Comparison of crystals that contain silicon by minimum direct gap and shortest interatomic distance

Listed are 10 crystals that contain silicon together with their minimum direct gap and shortest interatomic distance. The numbers come from calculations with PBE, run in the unnamed code. Keep in mind that the mean atomic mass is simply worked out from the formula and is not an output of the calculations.

```
crystal         mean atomic mass (u)  minimum direct gap (eV)  shortest distance (Å)
RuSi (P2_13)                      65                     0.34                   2.39
MoSi2 (P6_222)                    51                     0.52                   2.56
SiS2 (I-42d)                      31                     3.29                   2.15
Mg2Si (Fm-3m)                     26                     1.84                   2.76
CaAlSiH (P3m1)                    24                     1.24                   1.75
SiC (P6_422)                      20                     3.00                   1.94
SiC (wurtzite)                    20                     3.95                   1.89
SiC (P6_3mc)                      20                     3.34                   1.89
SiC (Pm-3n)                       20                     2.08                   1.89
SiO2 (P3_121)                     20                     6.01                   1.62
```

The largest shortest interatomic distance in the table belongs to Mg2Si, at 2.76 Å. At the other end, SiO2 has the smallest shortest interatomic distance, at 1.62 Å. The shortest interatomic distance mostly follows the mean atomic mass. Crystals whose mean atomic mass is higher generally show a larger shortest interatomic distance. The trend does not hold for CaAlSiH compared with SiC (P6_422). Although CaAlSiH has the higher mean atomic mass, 24 u against 20 u, its shortest interatomic distance of 1.75 Å is smaller than the 1.94 Å of SiC (P6_422). There is also an exception in RuSi relative to Mg2Si. Its mean atomic mass of 65 u is higher than the 26 u of Mg2Si, but its shortest interatomic distance of 2.39 Å is smaller than Mg2Si's 2.76 Å.